Table of band gaps for crystals that contain silicon

Calculations with HSE06 in Quantum ESPRESSO 7.5 yield the band gaps of 14 crystals that contain silicon, which the table collects. The crystal structures had been relaxed beforehand with r2SCAN. The mean atomic mass is not a result of the calculations but follows directly from the formula.

| crystal | structure | band gap (eV) | mean atomic mass (u) |
|---|---|---|---|
| La3SiI5 | P-1 | 0.92 | 119.92 |
| WSi2 | P6_222 | 0.41 | 80.00 |
| Ca2AgAu3Si2S8 | P2 | 1.86 | 68.22 |
| Ca2Ag3AuSi2S8 | P2 | 2.03 | 57.09 |
| Hf3Si3N8 | R3 | 3.65 | 52.27 |
| CaAg2SiS4 | I222 | 1.45 | 51.52 |
| VCoSi | half-Heusler | 1.42 | 45.99 |
| HfSiO4 | F-43m | 6.28 | 45.10 |
| La2Si2O7 | C2/m | 6.19 | 40.54 |
| HfSi3C4 | Amm2 | 1.94 | 38.85 |
| LaYSi2O7 | C2 | 6.37 | 36.00 |
| TiSi3C4 | Amm2 | 2.45 | 22.52 |
| TiSi2O6 | C2 | 6.12 | 22.23 |
| Al2SiO5 | C2/c | 8.01 | 20.26 |

On the whole, a larger band gap goes with a lower mean atomic mass. HfSiO4 and TiSi3C4 depart from this pattern. The band gap is larger for HfSiO4 (6.28 eV) than for TiSi3C4 (2.45 eV), yet the mean atomic mass of HfSiO4, at 45.10 u, is higher than the 22.52 u found for TiSi3C4. No crystal here exceeds Al2SiO5 in band gap, and none falls below WSi2. Among the crystals, 5 contain oxygen. Their band gaps average 6.59 eV, those of the others 1.79 eV.